## A table of density and minimum optical phonon frequency for crystals that contain gallium

We start with 9 crystals that contain gallium. Their density and minimum optical phonon frequency were calculated with optB88-vdW in SIESTA, and the table shows the results.

| crystal | density (g/cm³) | min. optical phonon at Γ (cm⁻¹) |
|---|---|---|
| GaInAsP (P3m1) | 4.7 | 52.61 |
| GaN (wurtzite) | 5.9 | 131.48 |
| GaInAs2 (P3m1) | 5.2 | 42.91 |
| AlGa2SbAs2 (I-4m2) | 4.6 | 57.03 |
| Li2GaRh (F-43m) | 5.7 | 172.48 |
| Ga2AsP (P-4m2) | 4.5 | 61.47 |
| GaS (P6_3/mmc) | 3.8 | 35.59 |
| GaP (Fmm2) | 3.4 | -167.15 |
| GaCuSe2 (I-42d) | 5.2 | 45.06 |

As a rule, though not without exceptions, the crystals whose density is higher also have a higher minimum optical phonon frequency. One exception is worth pointing out: GaInAs2 has a higher density than Ga2AsP (5.2 g/cm³ against 4.5 g/cm³), but its minimum optical phonon frequency is lower, 42.91 cm⁻¹ compared with 61.47 cm⁻¹. GaCuSe2 and AlGa2SbAs2 likewise do not follow this pattern. With 5.2 g/cm³, GaCuSe2 has a higher density than AlGa2SbAs2, which has 4.6 g/cm³, but the minimum optical phonon frequency of GaCuSe2 (45.06 cm⁻¹) is lower than that of AlGa2SbAs2 (57.03 cm⁻¹). For newcomers to phonon tables: an imaginary frequency is listed as a negative number. If one appears, the structure cannot be stable in the form that was calculated.